The following table contains calculated values of Poisson's ratio, mean nearest-neighbour distance, formation energy and transverse speed of sound for 8 crystals of space group C2/m. The calculations were carried out in MACE with MACE-MPA-0.

| crystal | Poisson's ratio | mean nearest-neighbour distance (Å) | formation energy (eV/atom) | transverse speed of sound (km/s) |
|---|---|---|---|---|
| YSc2Cu3O6 | 0.36 | 1.930 | -2.49 | 2.9 |
| Ba2Sn3O8 | 0.34 | 2.170 | -2.23 | 2.4 |
| ZrHfN2 | 0.29 | 2.261 | -1.79 | 3.5 |
| Y2C3N6 | 0.33 | 1.429 | -0.88 | 3.5 |
| Ti2VCrC4 | 0.23 | 2.074 | -0.59 | 5.8 |
| HfPtSn2Se8 | 0.28 | 2.613 | -0.57 | 1.5 |
| PdPt3Si8 | 0.34 | 2.400 | -0.42 | 2.8 |
| NiCu6 | 0.33 | 2.538 | 0.00 | 2.4 |

The lowest transverse speed of sound in this set, 1.5 km/s, belongs to HfPtSn2Se8, and the highest transverse speed of sound, 5.8 km/s, belongs to Ti2VCrC4. When the crystals are compared in pairs, the one with the higher transverse speed of sound usually has the smaller mean nearest-neighbour distance. An exception to this tendency is formed by ZrHfN2 and YSc2Cu3O6. The transverse speed of sound of ZrHfN2 is higher (3.5 km/s against 2.9 km/s), yet its mean nearest-neighbour distance (2.261 Å) is larger than that of YSc2Cu3O6 (1.930 Å).